Calculated distance to the site's neighbours and change in volume per atom of point defects in crystals that contain iron

Using LAMMPS 22 Jul 2025 with EAM, the distance to the site's neighbours and change in volume per atom were calculated for each of 12 point defects in crystals that contain iron, and the table records the results.

```
crystal,crystal structure,defect,mean distance to neighbours (Å),change in volume (%)
FePd,R-3m,12.5% Ni,2.627,-1.58
Fe8CoNi7,P2/m,7.14% Cu,2.538,0.37
FeCo,C2/m,25% Ni,2.461,0.34
FeNi,R-3m,"Pd-doped, cell of 32 atoms",2.563,1.20
FeNi2Pt,Cmmm,12.5% Pd,2.599,3.03
Fe,I4/mmm,"12.5% Ni, +3% biaxial strain in the (001) plane",2.633,-2.09
Fe5Co2Ni3,P2/m,10% Pt,2.534,-0.15
Fe7Co,Im-3m,"Pt-doped, cell of 32 atoms",2.489,-0.28
Fe3CoNiPd,Amm2,16.7% Pt,2.571,-0.73
FeNi6Pt,P4/mmm,4.17% Au,2.593,1.84
TiFe2,P6_3/mmc,4.17% Mo,2.486,1.22
Fe3Ni4Pd3Pt2,P2/m,"Au-doped, cell of 24 atoms",2.639,1.13
```

In this set, the change in volume per atom ranged from -2.09 % for Fe with 12.5% Ni to 3.03 % for FeNi2Pt with 12.5% Pd. In this table, the change in volume per atom and the distance to the site's neighbours showed no clear relation to each other. For the 3 entries that contain platinum, the mean change in volume per atom came to 2.00 %, whereas the other entries gave -0.19 %.